## Calculated volume per atom and formation energy for crystals that contain tungsten

The table below covers 12 crystals that contain tungsten. Its columns give the volume per atom and formation energy. None of these values was measured. They come from rev-vdW-DF2 calculations in CP2K.

| crystal | structure | volume per atom (Å³) | formation energy (eV/atom) |
|---|---|---|---|
| WS3 | P4/ncc | 24.39 | −0.447 |
| WSe3 | P6/mmm | 32.63 | 0.268 |
| Pt2W | I4/mmm | 15.61 | −0.228 |
| WSn3Se8 | P-3m1 | 25.56 | −0.218 |
| W2Se3S | P-6m2 | 20.17 | −0.655 |
| WAsBr | P-6m2 | 20.23 | 0.181 |
| TiWMo2S8 | Pm | 18.34 | −1.030 |
| RhIrW6 | Pm-3 | 15.52 | 0.021 |
| WSnS4 | P2/m | 21.42 | −0.543 |
| ReWMoS6 | Cm | 17.66 | −0.871 |
| TaNbW2 | Cmm2 | 16.84 | −0.035 |
| WN | NiAs type | 10.06 | −0.470 |

Knowing the volume per atom of a crystal in this table does not tell you much about its formation energy.